Calculations with PBEsol in VASP 6.6.1 supplied the Debye temperature, mean nearest-neighbour distance and Young's modulus for the 16 crystals that contain tantalum listed here.

| crystal | structure | elastic Debye temperature (K) | mean nearest-neighbour distance (Å) | Young's modulus (GPa) |
|---|---|---|---|---|
| TaNbV2O10 | P4 | 448.55 | 1.74 | 119.2 |
| Ta3Au | Pm-3n | 266.76 | 2.66 | 203.2 |
| Ta3W | Fm-3m | 270.46 | 2.81 | 206.8 |
| ScTaFe2 | Heusler | 412.74 | 2.62 | 233.9 |
| Sc2TaNbO8 | Immm | 589.12 | 1.99 | 243.6 |
| Ba2ScTaO6 | P4/mmm | 514.82 | 2.18 | 248.9 |
| HfTaSi | Pnma | 361.66 | 2.63 | 251.4 |
| ScTaSi2O8 | I-4m2 | 686.40 | 1.70 | 287.3 |
| TaPbNO2 | P4/mmm | 451.90 | 2.18 | 288.9 |
| Rb2TaNbO6 | Fm-3m | 601.17 | 2.18 | 312.1 |
| HfTaB2 | P4/mmm | 470.02 | 2.33 | 342.1 |
| TaCoRu2 | P4/mmm | 444.76 | 2.67 | 358.2 |
| HfTi2TaN4 | Pmm2 | 603.12 | 2.15 | 413.4 |
| TiTa2N3 | I4/mmm | 554.59 | 2.13 | 415.9 |
| Hf2TaC2N | P3m1 | 547.86 | 2.23 | 477.1 |
| Ta2WMoN4 | Pmm2 | 560.01 | 2.19 | 486.3 |

The mean nearest-neighbour distance ranges from 1.70 Å for ScTaSi2O8 to 2.81 Å for Ta3W. The table points to an inverse tendency: the Debye temperature mostly declines as the mean nearest-neighbour distance grows. The trend fails for Ta2WMoN4 against TaNbV2O10: Ta2WMoN4 leads in mean nearest-neighbour distance (2.19 Å against 1.74 Å), but its Debye temperature is higher (560.01 K against 448.55 K). Ta3Au and TaCoRu2 have nearly the same mean nearest-neighbour distance, 2.66 Å and 2.67 Å, but clearly different Debye temperatures: 266.76 K and 444.76 K.